Computed defect formation energy, gap between filled and empty levels, maximum shift of a host atom and outward shift of the neighbours for a set of oxygen vacancies

This entry collects defect formation energy, gap between filled and empty levels, maximum shift of a host atom and outward shift of the neighbours for 7 oxygen vacancies. The values come from PBEsol calculations carried out in VASP.

| crystal | crystal structure | defect | defect formation energy (eV) | gap between filled and empty levels (eV) | max. shift of a host atom (Å) | mean outward shift of neighbours (Å) |
|---|---|---|---|---|---|---|
| Y2Si2O7 | C2/m | O vacancy (site 1 of 3), cell of 32 atoms | 6.14 | 3.073 | 0.631 | -0.04 |
| Ta3NbO10 | Amm2 | O vacancy (site 5 of 6), cell of 27 atoms | 6.01 | 0.680 | 0.274 | -0.17 |
| ZnSiO3 | Imm2 | O vacancy (site 1 of 4), cell of 29 atoms | 5.32 | 2.301 | 0.808 | -0.24 |
| ZrTiPb2O6 | P4mm | O vacancy (next to 1 Ti), cell of 29 atoms | 5.09 | 0.000 | 0.213 | 0.21 |
| MgZn3O4 | I-42m | O vacancy, +2.4% biaxial strain in the (001) plane, cell of 31 atoms | 4.32 | 1.486 | 0.286 | -0.14 |
| MgZn4CdO6 | Pmm2 | O vacancy (next to 1 Cd and 3 Zn), cell of 23 atoms | 3.33 | 1.034 | 0.439 | -0.17 |
| ZnCdSnO4 | Imma | O vacancy (next to 2 Cd, 1 Sn and 1 Zn), cell of 27 atoms | 3.21 | 0.361 | 0.423 | 0.01 |

In terms of gap between filled and empty levels, the O vacancy in Y2Si2O7 comes top with 3.073 eV and the O vacancy in ZrTiPb2O6 bottom with 0.000 eV. The maximum shift of a host atom and the gap between filled and empty levels tend to go up and down together across the table. The tendency does not hold for the O vacancy in Y2Si2O7 and the O vacancy in ZnSiO3. Although the O vacancy in Y2Si2O7 has a larger gap between filled and empty levels (3.073 eV, against 2.301 eV for the O vacancy in ZnSiO3), its maximum shift of a host atom of 0.631 Å is smaller than the 0.808 Å of the O vacancy in ZnSiO3. The defects are neutral, and their energies are for atoms exchanged with the pure elements.